### Maximum atomic spin moment and gap between filled and empty levels across a set of point defects in crystals that contain tin

We take 6 point defects in crystals that contain tin and compare their maximum atomic spin moment and gap between filled and empty levels, calculated with HSE06 using VASP. The crystal structures were relaxed beforehand with r2SCAN, a different method from the one used here.

```json
[
  {"crystal": "Mg2Sn3O8", "crystal structure": "P6_3mc", "defect": "Li-doped, cell of 26 atoms", "max. spin moment of an atom (μB)": 0.1, "gap between filled and empty levels (eV)": 0.0},
  {"crystal": "SnSeS", "crystal structure": "Imma", "defect": "Cr-doped, cell of 24 atoms", "max. spin moment of an atom (μB)": 3.0, "gap between filled and empty levels (eV)": 0.0},
  {"crystal": "K2SnAs2", "crystal structure": "Ibam", "defect": "Sb-doped, cell of 30 atoms", "max. spin moment of an atom (μB)": 0.1, "gap between filled and empty levels (eV)": 0.5},
  {"crystal": "Mg2SiSnO6", "crystal structure": "R3", "defect": "Al-doped, cell of 70 atoms", "max. spin moment of an atom (μB)": 0.1, "gap between filled and empty levels (eV)": 0.4},
  {"crystal": "Cu2ZnSnSe4", "crystal structure": "I-4", "defect": "Mo-doped, cell of 32 atoms", "max. spin moment of an atom (μB)": 1.7, "gap between filled and empty levels (eV)": 1.1},
  {"crystal": "Sn3N4", "crystal structure": "Fd-3m", "defect": "Sn vacancy (6-fold site), cell of 27 atoms", "max. spin moment of an atom (μB)": 0.6, "gap between filled and empty levels (eV)": 0.0}
]
```

In this table, maximum atomic spin moment and gap between filled and empty levels show no clear relation.